For each of 10 crystals that contain hafnium, the table shows the c-axis phonon-limited resistivity at 300 K and Young's modulus. These figures were computed with r2SCAN, using the unnamed plane-wave code.

| crystal | structure | c-axis phonon-limited resistivity at 300 K (μΩ cm) | Young's modulus (GPa) |
|---|---|---|---|
| HfNbSi | P3m1 | 49.60 | 130 |
| ZrHf2TiN4 | I-4m2 | 32.35 | 425 |
| HfNbN | P3m1 | 25.38 | 311 |
| HfTiN2 | P4/mmm | 20.90 | 451 |
| ZrHfCN | P3m1 | 19.96 | 377 |
| HfNbCN | P3m1 | 18.32 | 405 |
| HfTiCN | P4/mmm | 16.32 | 487 |
| ZrHfC2 | P4/mmm | 15.37 | 437 |
| HfTi2C3 | P-3m1 | 12.69 | 452 |
| ZrHfCN | P4/mmm | 12.37 | 468 |

There is a broad trend in the table. A higher c-axis phonon-limited resistivity at 300 K tends to go with a lower Young's modulus, though not in every case. ZrHf2TiN4 and ZrHfCN (P3m1) go against this. Although ZrHf2TiN4 has the higher c-axis phonon-limited resistivity at 300 K of the two (32.35 μΩ cm and 19.96 μΩ cm), its Young's modulus of 425 GPa is higher than the 377 GPa of ZrHfCN (P3m1).

Splitting the table helps here. The 3 crystals that contain niobium have a mean Young's modulus of 282 GPa, the others one of 442 GPa. Among these crystals, HfTiCN has the highest Young's modulus (487 GPa) and HfNbSi the lowest Young's modulus (130 GPa).

Such calculations leave open whether every one of these crystals can be made. Some of them exist only on paper.